### Volume per atom and density of crystals of space group Pmm2

For 15 crystals of space group Pmm2, the volume per atom and density given below were calculated with r2SCAN+rVV10 using the unnamed plane-wave code.

```
crystal      volume per atom (Å³)  density (g/cm³)
Cs2MgPbBr6                  36.13            4.489
HfTiSn2O6                   13.36            6.955
NiCu7Ag2Pt2                 12.85           11.947
TiTaMo2S8                   18.74            5.001
ZrSnN2Cl2                   19.45            4.396
ZrTiN2Cl2                   18.13            3.632
LaYNi2C4                    12.94            6.310
HfTiPb2O6                   13.41            9.121
Ti2BrN2Cl                   17.41            3.801
NbPb2BiO6                   16.53            8.161
NiCu7Ag2Pd2                 12.77           10.101
Sr2NbBiO6                   16.51            5.763
ZrSn2Pb3O9                  13.88            8.726
BaZr2PbO6                   14.65            7.064
Re3WO12                     12.01            8.072
```

In most cases the density is lower where the volume per atom is larger. The tendency does not hold for NbPb2BiO6 and LaYNi2C4: the volume per atom of NbPb2BiO6 is larger (16.53 Å³ against 12.94 Å³), while its density is higher (8.161 g/cm³ against 6.310 g/cm³). Heavier atoms on average, 81 u in NbPb2BiO6 against 49 u in LaYNi2C4, account for the higher density of NbPb2BiO6, despite the larger volume per atom. A second deviation occurs between Cs2MgPbBr6 and ZrTiN2Cl2, where the larger volume per atom belongs to Cs2MgPbBr6 (36.13 Å³ against 18.13 Å³) but the density of Cs2MgPbBr6, 4.489 g/cm³, is higher than that of ZrTiN2Cl2, 3.632 g/cm³. Although the atoms of Cs2MgPbBr6 take up more room than those of ZrTiN2Cl2, their mean mass of 98 u, against 40 u, is high enough to make Cs2MgPbBr6 the denser crystal. Among these crystals the volume per atom is largest for Cs2MgPbBr6 (36.13 Å³) and smallest for Re3WO12 (12.01 Å³).